We look at the volume per atom and lattice parameter c of 7 crystals of space group Pnnm. The numbers are calculated, not measured. The method is SCAN, and the program is VASP.

```
crystal  volume per atom (Å³)   c (Å)
RuSb2                  21.126  3.2026
FeSe2                  16.397  3.5883
MgCl2                  21.264  3.6781
OsSe2                  18.171  3.7900
CaCl2                  27.561  4.1370
Cs2O                   32.605  4.3110
SrCl2                  33.163  4.4741
```

A larger lattice parameter c usually means a larger volume per atom in this table. The link is a tendency, not an exact one. An exception appears with FeSe2 and RuSb2. Of the two, FeSe2 has the larger lattice parameter c: 3.5883 Å versus 3.2026 Å. Its volume per atom, however, is smaller: 16.397 Å³ versus 21.126 Å³.